We calculated the Debye temperature, shear modulus and lattice parameter c of 8 crystals with the rutile structure with PET-MAD-S 1.6, using UPET. The results are listed below.

| crystal | elastic Debye temperature (K) | shear modulus (GPa) | c (Å) |
|---|---|---|---|
| NbO2 | 423.35 | 47.91 | 2.9115 |
| CuH2 | 430.52 | 31.27 | 2.4786 |
| HfO2 | 488.95 | 108.71 | 3.2296 |
| SnO2 | 546.72 | 98.51 | 3.2060 |
| MgH2 | 752.49 | 35.29 | 3.0076 |
| GeO2 | 763.49 | 147.11 | 2.8696 |
| TiO2 | 799.55 | 117.87 | 2.9507 |
| SiO2 | 1193.75 | 221.67 | 2.6667 |

Of all entries, SiO2 has the highest Debye temperature (1193.75 K) and NbO2 the lowest Debye temperature (423.35 K). There is a tendency for the Debye temperature to be higher when the shear modulus is higher. HfO2 and MgH2 run counter to this tendency. The shear modulus of HfO2 (108.71 GPa) exceeds that of MgH2 (35.29 GPa), whereas the Debye temperature of HfO2 (488.95 K) is lower than that of MgH2 (752.49 K).